**Table: volume per atom and minimum direct gap of crystals of four elements**

The table below lists the volume per atom and minimum direct gap of 11 crystals of four elements, calculated with vdW-DF3-opt1 in Quantum ESPRESSO. Unlike the other columns, the mean atomic mass was not calculated. It is fixed by the formula of each crystal.

```
crystal             volume per atom (Å³)  minimum direct gap (eV)  mean atomic mass (u)
LiAgB2O4 (I-4)                     8.467                      3.4                 25.05
SrPtTeO6 (P312)                   14.190                      2.3                 56.25
AlGaIn2O6 (P-6m2)                 11.302                      2.1                 42.23
AlB2SbP2 (P3m1)                   16.839                      0.6                 38.72
GaB2SbP2 (P3m1)                   16.624                      0.4                 45.84
LiAgB2Se4 (I-4)                   18.053                      2.2                 56.54
LiAgB2S4 (I-4)                    15.306                      2.5                 33.08
Ga2TeSeS (Cc)                     26.516                      1.7                 75.62
Ba3HfSn2O9 (P-3m1)                14.262                      2.7                 64.79
LiAgB2Te4 (I-4)                   23.325                      1.5                 80.85
GaInAsP (Pmc2_1)                  24.158                      0.3                 72.61
```

- LiAgB2O4 has the largest minimum direct gap in the table, at 3.4 eV, whereas the smallest minimum direct gap belongs to GaInAsP, at 0.3 eV.
- On the whole, the volume per atom is smaller where the minimum direct gap is larger.
- The trend does not hold everywhere. Compare LiAgB2S4 and AlGaIn2O6, with a minimum direct gap of 2.5 eV and 2.1 eV respectively. Although LiAgB2S4 has the larger minimum direct gap, its volume per atom of 15.306 Å³ is larger than the 11.302 Å³ found for AlGaIn2O6.
- Another pair that breaks the pattern is Ga2TeSeS and GaB2SbP2. Although Ga2TeSeS has the larger minimum direct gap, at 1.7 eV compared with 0.4 eV, its volume per atom of 26.516 Å³ is larger than that of GaB2SbP2, which is 16.624 Å³.
- The mean minimum direct gap is 0.4 eV among the 3 crystals that contain phosphorus and 2.3 eV among the remainder.

Bear in mind that these calculations say nothing about whether every crystal here can be synthesised. Some are known only as computed structures.